For 16 crystals that contain tin, the minimum optical phonon frequencies were calculated with MACE-MPA-0. The calculations were run in MACE, and the results are collected in the table below. The mean atomic mass requires no calculation of the crystal. It is fixed by the composition.

```
crystal       structure  mean atomic mass (u)  min. optical phonon at Γ (cm⁻¹)
Hg2Sn2Te3Se      P4/mmm                   138                           -70.20
Mg3Sn2O5           Immm                    39                           -26.74
Sr2NbSnO6          P4/m                    48                            24.49
InAuPtSn          F-43m                   156                            27.47
CoAuSn8            C222                   121                            39.75
MgCdSn2O4          Imm2                    55                            44.43
Ba4Zr3SnO12      P4/mmm                    57                            55.94
AgAu2Sn           P-6m2                   155                            63.92
Y2SnPbO6            R-3                    60                            64.50
AlInSn2O6            R3                    48                            76.24
Ge2SnN4          P2_1/m                    46                            78.11
Pt3Sn        Cu3Au type                   176                            81.45
Zr2TiSnO8         I-42m                    40                            90.28
CdSnO3              R3m                    56                            93.10
ZnCdSn2O6            R3                    51                           101.12
TaCo2Sn         Heusler                   104                           117.47
```

The mean atomic mass does not follow the minimum optical phonon frequency in any evident way. The minimum optical phonon frequency ranges from -70.20 cm⁻¹ for Hg2Sn2Te3Se to 117.47 cm⁻¹ for TaCo2Sn.

Imaginary phonon frequencies appear in the table with a minus sign. A structure with such a mode is not stable in its present form.